# Calculated Debye temperature, elastic constant C11 and mean nearest-neighbour distance for crystals of space group I-4m2

We consider 11 crystals of space group I-4m2. Their Debye temperature, elastic constant C11 and mean nearest-neighbour distance were calculated with the unnamed code at the PBEsol level and are listed below.

| crystal | elastic Debye temperature (K) | C11 (GPa) | mean nearest-neighbour distance (Å) |
|---|---|---|---|
| MgZn4O5 | 415.12 | 215 | 1.970 |
| AlGa2Sb3 | 263.90 | 99 | 2.651 |
| BaMgGa3 | 287.84 | 77 | 2.812 |
| Cd3Te2Se | 166.13 | 69 | 2.731 |
| GaIn2Sb2P | 238.40 | 92 | 2.619 |
| In2CuSbSe2 | 204.40 | 89 | 2.565 |
| AlCuRu2 | 391.84 | 286 | 2.622 |
| SrZnCuGe2 | 331.13 | 142 | 2.654 |
| Hf2TiTaN4 | 556.34 | 676 | 2.186 |
| Hf2TiSiO8 | 505.34 | 381 | 1.780 |
| MgHg4Se5 | 154.75 | 75 | 2.631 |

A tendency can be seen in the table: a higher elastic constant C11 mostly comes with a higher Debye temperature. GaIn2Sb2P and BaMgGa3 form an exception: with elastic constant C11 values of 92 GPa and 77 GPa, the Debye temperature of GaIn2Sb2P (238.40 K) is lower than that of BaMgGa3 (287.84 K). Of the crystals listed, Hf2TiTaN4 has the highest Debye temperature, 556.34 K, and MgHg4Se5 the lowest, 154.75 K. The 3 crystals that contain selenium have a mean Debye temperature of 175.09 K, while the others have one of 373.74 K.

Calculations of this kind do not show whether all of these crystals can be made, and some of them exist only on paper.